# Data memo: volume per atom and density of crystals of space group P4_322

Calculations with PBE in the unnamed plane-wave code gave the volume per atom and density shown below for 8 crystals of space group P4_322. Mean atomic mass is derived from the formula, not from the calculations.

```
crystal  volume per atom (Å³)  mean atomic mass (u)  density (g/cm³)
InAs                    24.00                  94.9              6.6
As                      28.64                  74.9              4.3
Ge                      27.79                  72.6              4.3
BeS                     14.66                  20.5              2.3
BN                       6.50                  12.4              3.2
C                        5.91                  12.0              3.4
B                        8.26                  10.8              2.2
Be                       9.94                   9.0              1.5
```

The volume per atom ranges from 5.91 Å³ for C to 28.64 Å³ for As. Crystals with a larger volume per atom mostly have a higher mean atomic mass as well. Be departs from the tendency relative to BN: a larger volume per atom (9.94 Å³ against 6.50 Å³) with a lower mean atomic mass (9.0 u against 12.4 u).